Using VASP with PBE, we computed the volume per atom and density for a set of 8 crystals of two elements, listed in the table that follows. The mean atomic mass listed for each crystal is fixed by its formula and is not an outcome of the calculations.

```
crystal          volume per atom (Å³)  mean atomic mass (u)  density (g/cm³)
Sb2As3 (R-3m)                    24.0                  93.7             6.48
AlNi (P4/mmm)                    12.1                  42.8             5.87
Bi3S5 (P-62m)                    23.2                  98.4             7.05
In4O5 (P1)                       14.4                  59.9             6.89
BP (P6_122)                      18.0                  20.9             1.93
SnP2 (Imma)                      20.1                  60.2             4.98
Ga2As3 (Pm-3m)                   24.4                  72.8             4.95
SnS2 (fluorite)                  22.8                  60.9             4.43
```

Among these crystals, Ga2As3 has the largest volume per atom, at 24.4 Å³, while AlNi has the smallest volume per atom, at 12.1 Å³. Sorting the table by volume per atom shows that the mean atomic mass mostly increases along with it, in the sense that a larger volume per atom tends to go with a higher mean atomic mass. Compare Ga2As3 with Bi3S5: the volume per atom is larger for Ga2As3 (24.4 Å³ against 23.2 Å³), while the mean atomic mass is lower (72.8 u against 98.4 u). Take Bi3S5 and SnS2. Their volume per atom is almost the same, 23.2 Å³ and 22.8 Å³, but the mean atomic mass comes out clearly different, 98.4 u and 60.9 u.